Density, volume per atom and lattice parameter c of crystals with the hcp structure

The table below lists the density, volume per atom and lattice parameter c of 20 crystals with the hcp structure, all calculated with SevenNet-0 in SevenNet.

```
crystal  density (g/cm³)  volume per atom (Å³)  c (Å)
Fe                  9.04                  10.3   3.89
Cu                  8.94                  11.8   4.17
V                   6.11                  13.8   4.66
Ru                 12.03                  14.0   4.29
Rh                 11.98                  14.3   4.44
Os                 21.99                  14.4   4.35
Ir                 21.89                  14.6   4.46
Pd                 11.42                  15.5   4.56
Pt                 20.59                  15.7   4.58
Ag                  9.90                  18.1   4.82
Au                 18.01                  18.2   4.86
Li                  0.57                  20.1   4.98
Hf                 13.18                  22.5   5.14
Mg                  1.76                  23.0   5.21
Cd                  8.13                  23.0   5.75
Zr                  6.45                  23.5   5.24
Sc                  3.03                  24.6   5.33
Sb                  7.34                  27.6   5.54
In                  6.89                  27.7   5.28
La                  6.22                  37.1   6.11
```

As a rule, though not a strict one, the crystals with a larger volume per atom are also those with a larger lattice parameter c. One exception is Os compared with V. Although the volume per atom of Os is larger, at 14.4 Å³ against 13.8 Å³, its lattice parameter c of 4.35 Å is smaller than the 4.66 Å of V. Likewise, when we compare In with Cd, In has the larger volume per atom of the two, at 27.7 Å³ versus 23.0 Å³, whereas its lattice parameter c, 5.28 Å, is smaller than that of Cd, which is 5.75 Å. Of all the crystals listed, La has the largest volume per atom (37.1 Å³) and Fe the smallest (10.3 Å³).